Mean nearest-neighbour distance and minimum direct gap for a set of sheets that contain indium: calculated values

This section reports calculated mean nearest-neighbour distance and minimum direct gap for 6 sheets that contain indium. All values were obtained with PBE+D3 as implemented in SIESTA.

\begin{tabular}{lrrr}
\hline
crystal & form & mean nearest-neighbour distance (Å) & minimum direct gap (eV) \\
\hline
InBi2SbTe6 & single layer & 3.0531 & 0.910 \\
GaInS2 & single layer & 2.4707 & 2.038 \\
GaInTe2 & single layer & 2.7193 & 1.356 \\
Ga2In2Se3S & single layer & 2.5579 & 1.716 \\
InAgI4 & 3 layers & 2.9723 & 0.628 \\
In2S3 & single layer & 2.6087 & 1.230 \\
\hline
\end{tabular}

- Across the table, the minimum direct gap tends to decrease as the mean nearest-neighbour distance increases, though not in every case.
- The tendency does not hold for InBi2SbTe6 and InAgI4: with 3.0531 Å the mean nearest-neighbour distance of InBi2SbTe6 is larger than the 2.9723 Å of InAgI4, while the minimum direct gap of InBi2SbTe6, 0.910 eV, is larger than that of InAgI4, 0.628 eV.
- The mean minimum direct gap is 1.703 eV for the 3 crystals that contain gallium and 0.923 eV for all other crystals in the table.